**Computed elastic constant C11 and Debye temperature for crystals of three elements**

Below are 9 crystals of three elements, each with its elastic constant C11 and Debye temperature as calculated with r2SCAN in VASP 6.6.1.

| crystal | C11 (GPa) | elastic Debye temperature (K) |
|---|---|---|
| NbV3C4 (Pm-3m) | 662.52 | 918.43 |
| LuNiBi (half-Heusler) | 186.14 | 269.60 |
| ZrV3C4 (Pm-3m) | 565.59 | 867.89 |
| IrSbTe (P2_13) | 280.06 | 333.67 |
| InAlSb2 (P3m1) | 87.79 | 241.60 |
| Cd2TeSe (P3m1) | 65.09 | 167.58 |
| AlIn2P3 (I-4m2) | 137.52 | 359.14 |
| HfNiSi (half-Heusler) | 299.17 | 428.96 |
| Al3SbP2 (P3m1) | 139.91 | 430.30 |

Crystals with a higher Debye temperature mostly have a higher elastic constant C11 as well. Counter to this tendency, the elastic constant C11 of AlIn2P3 (137.52 GPa) is lower than that of LuNiBi (186.14 GPa), even though the Debye temperature of AlIn2P3 is higher (359.14 K vs 269.60 K). The Debye temperature ranges from 167.58 K for Cd2TeSe to 918.43 K for NbV3C4.